Calculations with PBE, run in VASP, supplied the Poisson's ratio, longitudinal speed of sound and elastic constant C11 of the 9 crystals of space group R-3m that contain oxygen collected in the table below.

| crystal | Poisson's ratio | longitudinal speed of sound (km/s) | C11 (GPa) |
|---|---|---|---|
| LiAlO2 | 0.2140 | 9.13 | 395.91 |
| NaAlO2 | 0.2181 | 8.57 | 312.04 |
| NiO | 0.3278 | 6.63 | 292.73 |
| FeO | 0.3700 | 6.35 | 228.92 |
| Li2TaCo3O8 | 0.2979 | 6.08 | 237.48 |
| LiAsO2 | 0.2975 | 6.00 | 206.26 |
| AlAuO2 | 0.3167 | 5.39 | 291.77 |
| LaOF | 0.2994 | 5.38 | 176.18 |
| LiInO2 | 0.3132 | 5.12 | 224.23 |

There is a general trend linking the two properties. Crystals whose elastic constant C11 is higher mostly have a longitudinal speed of sound that is higher too. The trend does not always hold. AlAuO2 has a higher elastic constant C11 than FeO (291.77 GPa against 228.92 GPa), yet its longitudinal speed of sound is lower: 5.39 km/s compared with 6.35 km/s. At one end of the range stands LiAlO2, whose longitudinal speed of sound of 9.13 km/s is the highest here. At the other end is LiInO2, with 5.12 km/s.